The table below lists the band gaps of 9 crystals of space group Cm that contain arsenic, calculated with PBEsol+D3(BJ) in GPAW. The crystal structures had previously been relaxed with PBE. The mean atomic mass listed in the table follows from the composition and requires no calculation.

| crystal | band gap (eV) | mean atomic mass (u) |
|---|---|---|
| Ga3SbAs2 | 0.0 | 80.13 |
| Ga7InAs7P | 0.0 | 72.39 |
| AlGa2In2Sb3As2 | 0.0 | 91.12 |
| In3SbAs2 | 0.0 | 102.68 |
| AlIn2As2P | 0.4 | 72.91 |
| Al2GaIn2As4P | 0.5 | 68.40 |
| Al2Ga2InAs4P | 0.7 | 63.89 |
| Al2Ga3As4P | 1.0 | 59.38 |
| Al5GaAs4P2 | 1.3 | 47.19 |

Those 6 crystals that contain phosphorus show a mean band gap of 0.7 eV, whereas the others show 0.0 eV. The band gap tends to be smaller where the mean atomic mass is higher, although the trend is not strict. Not all crystals follow this pattern. The mean atomic mass is higher for AlIn2As2P (72.91 u) than for Ga7InAs7P (72.39 u), whereas the band gap of AlIn2As2P (0.4 eV) is larger than that of Ga7InAs7P (0.0 eV).